The table lists 8 films with (11-20) faces with their surface energy, density of states near the Fermi level and mean nearest-neighbour distance. All values come from PBEsol calculations run in the unnamed plane-wave code.

```
crystal	crystal structure	film	surface energy (J/m²)	DOS within 0.2 eV of the Fermi level (states/eV per atom)	mean nearest-neighbour distance (Å)
ZrWC2(11-20)	P-6m2	6.2 Å	3.5	0.57	2.088
W2SiC(11-20)	P-6m2	5.9 Å	2.9	0.49	2.166
TiNbAlC(11-20)	P-6m2	4.6 Å	2.8	0.76	2.220
FeCo2(11-20)	P-6m2	7.3 Å	2.7	0.92	2.361
Ti2GaC(11-20)	P6_3/mmc	6.1 Å	2.6	0.75	2.173
CoCu2Ru(11-20)	P3m1	5.1 Å	2.5	0.99	2.402
La2CoCuO6(11-20)	R-3	5.5 Å	0.9	0.39	1.935
Si2GeC(11-20)	P3m1	5.1 Å	0.7	0.43	1.988
```

- In the table, CoCu2Ru(11-20) has the highest density of states near the Fermi level. That value is 0.99 states/eV per atom. At the other end sits La2CoCuO6(11-20), with 0.39 states/eV per atom.
- Now compare the density of states near the Fermi level with the mean nearest-neighbour distance. Crystals whose density of states near the Fermi level is higher mostly have a larger mean nearest-neighbour distance too. This is a tendency, not a strict rule.
- Compare ZrWC2(11-20) with W2SiC(11-20). The density of states near the Fermi level is 0.57 states/eV per atom for ZrWC2(11-20) and 0.49 states/eV per atom for W2SiC(11-20). The mean nearest-neighbour distance is 2.088 Å for ZrWC2(11-20) and 2.166 Å for W2SiC(11-20). So here the trend breaks, since the mean nearest-neighbour distance of ZrWC2(11-20) is smaller.